# Mean nearest-neighbour distance and density for a set of crystals that contain silicon

For 10 crystals that contain silicon, the mean nearest-neighbour distance and density were calculated with PET-OMat-S, using UPET, and the results are collected in the following table. The column of mean atomic masses was derived from the formulas, not from the calculations.

\begin{tabular}{lrrrr}
\hline
crystal & structure & mean nearest-neighbour distance (Å) & density (g/cm³) & mean atomic mass (u) \\
\hline
SiO2 & Pna2\_1 & 1.6248 & 2.1 & 20 \\
TiSiO4 & I-4 & 1.6627 & 1.8 & 23 \\
Si7PbC8 & R3m & 1.9067 & 4.6 & 31 \\
SnSiO4 & P2\_1 & 1.7505 & 3.8 & 35 \\
Si2Ge3SnN8 & Imm2 & 1.9286 & 5.9 & 36 \\
CoSi2 & P6/mmm & 2.4537 & 5.0 & 38 \\
HfSi2N4 & Pm & 1.7854 & 5.5 & 42 \\
Si3Ge2 & Imm2 & 2.4044 & 3.5 & 46 \\
LaMnSi & P4/nmm & 2.6292 & 5.9 & 74 \\
Si2Pb & C2/m & 2.4641 & 5.5 & 88 \\
\hline
\end{tabular}

The largest mean nearest-neighbour distance in the table is found for LaMnSi, at 2.6292 Å, and the smallest mean nearest-neighbour distance for SiO2, at 1.6248 Å. If the crystals are compared pairwise, the one with the higher mean atomic mass mostly also has the larger mean nearest-neighbour distance. Exceptions do occur. For HfSi2N4, a mean atomic mass of 42 u is found together with a mean nearest-neighbour distance of 1.7854 Å, and for Si2Ge3SnN8, a mean atomic mass of 36 u together with a mean nearest-neighbour distance of 1.9286 Å. Thus HfSi2N4 has the higher mean atomic mass, but its mean nearest-neighbour distance is smaller.